# Density of states near the Fermi level and mean nearest-neighbour distance of crystals of space group R3m

Here we give the density of states near the Fermi level and mean nearest-neighbour distance for 9 crystals of space group R3m. These are calculated values, obtained with PBEsol in GPAW 26.7.0.

```
crystal    DOS within 0.2 eV of the Fermi level (states/eV per atom)  mean nearest-neighbour distance (Å)
HgSnBi2                                                         0.25                               2.8822
AlAgAu5Sn                                                       0.28                               2.7707
KVS2                                                            1.05                               2.5918
Au2BiCl                                                         0.31                               2.5186
InBAs2                                                          0.13                               2.2226
Co3Si2SeS                                                       0.64                               2.2197
TaVCN                                                           0.42                               2.1025
SnGeSiC                                                         0.06                               2.0968
InCuO3                                                          0.38                               1.9402
```

Across the table, the mean nearest-neighbour distance does not follow the density of states near the Fermi level in any obvious way. InCuO3 and HgSnBi2 mark the lower and upper limits of the mean nearest-neighbour distance, with 1.9402 Å and 2.8822 Å respectively.